Outward shift of the neighbours, density of states near the Fermi level and maximum shift of a host atom for a set of selenium vacancies

The table below lists the outward shift of the neighbours, density of states near the Fermi level and maximum shift of a host atom of 13 selenium vacancies, calculated with PBE+D3(BJ) in VASP 6.6.1.

```
crystal       crystal structure                                                defect  mean outward shift of neighbours (Å)  DOS within 0.4 eV of the Fermi level (states/eV per atom)  max. shift of a host atom (Å)
TiWMo2Se8                 P-6m2            Se vacancy (site 4 of 4), cell of 35 atoms                                 -0.07                                                      0.209                          0.081
TaWMo2Se8                  P3m1            Se vacancy (site 8 of 8), cell of 35 atoms                                  0.00                                                      0.258                          0.068
Pt4Te2Se3S3                  Pm            Se vacancy (site 3 of 3), cell of 23 atoms                                  0.00                                                      0.284                          0.117
Hf4Te3Se3S2                P3m1            Se vacancy (site 2 of 3), cell of 35 atoms                                  0.26                                                      0.295                          0.269
NbMoSe2S2                 P-6m2                          Se vacancy, cell of 23 atoms                                 -0.05                                                      0.318                          0.050
Pt3TeSe5                   P3m1            Se vacancy (site 5 of 5), cell of 35 atoms                                  0.02                                                      0.333                          0.123
Hf2TeSe2S                  P3m1            Se vacancy (site 2 of 2), cell of 23 atoms                                  0.00                                                      0.344                          0.046
HfTeSe                     P3m1            Se vacancy (site 3 of 3), cell of 35 atoms                                  0.04                                                      0.346                          0.040
TaSnSe4                    P2/m  Se vacancy (next to 1 Sn and 2 Ta), cell of 23 atoms                                  0.35                                                      0.355                          0.493
Hf2TiTa2Se10               P3m1           Se vacancy (site 9 of 10), cell of 44 atoms                                  0.37                                                      0.362                          0.410
HfTi4Se10                 P-3m1            Se vacancy (site 4 of 5), cell of 44 atoms                                  0.29                                                      0.378                          0.327
TaWSeS3                    P3m1                          Se vacancy, cell of 23 atoms                                 -0.06                                                      0.407                          0.072
Ti2TaSnSe8                 P2/m            Se vacancy (site 3 of 4), cell of 23 atoms                                  0.27                                                      0.526                          0.322
```

At the top of the maximum shift of a host atom range sits the Se vacancy in TaSnSe4 with 0.493 Å. At the bottom is the Se vacancy in HfTeSe with 0.040 Å. By and large, outward shift of the neighbours increases along with maximum shift of a host atom across these crystals. Against the tendency, the Se vacancy in TiWMo2Se8 shows a larger maximum shift of a host atom than the Se vacancy in HfTeSe (0.081 Å vs. 0.040 Å), while its outward shift of the neighbours is smaller (-0.07 Å vs. 0.04 Å). Averaged over the 3 crystals that contain molybdenum, the maximum shift of a host atom is 0.066 Å, against 0.222 Å for the rest.